Calculations with LDA in SIESTA 5.4.2 give the density, Young's modulus and band gap of 9 crystals that contain cadmium, collected in the table. The mean atomic mass requires no calculation, as the formula determines it.

```
crystal	structure	mean atomic mass (u)	density (g/cm³)	Young's modulus (GPa)	band gap (eV)
CdHgS2	P4/mmm	94.3	7.976	96.60	0.000
CdHg3Te4	P-43m	153.1	7.450	38.17	0.000
Cd2TeSe	P3m1	107.8	5.861	37.98	0.191
AlCdS2F	P4/mmm	44.5	4.709	130.64	0.000
Zn3CdO4	Pm-3m	46.6	7.510	201.92	0.000
Cd2HgF6	P-3m1	59.9	7.764	92.03	1.977
CdO	wurtzite	64.2	6.793	42.17	0.000
CdSn5O6	Cm	66.8	6.666	61.36	0.372
HgCdTe2	P4/mmm	142.1	8.845	70.03	0.000
```

The highest Young's modulus belongs to Zn3CdO4 (201.92 GPa), the lowest to Cd2TeSe (37.98 GPa). Crystals with a higher mean atomic mass tend to have a lower Young's modulus. The trend does not hold for CdHgS2 and CdO. Although the mean atomic mass of CdHgS2 is higher (94.3 u versus 64.2 u), its Young's modulus, 96.60 GPa, is higher than that of CdO, 42.17 GPa. The 3 crystals that contain tellurium have a mean Young's modulus of 48.73 GPa, the others one of 104.12 GPa.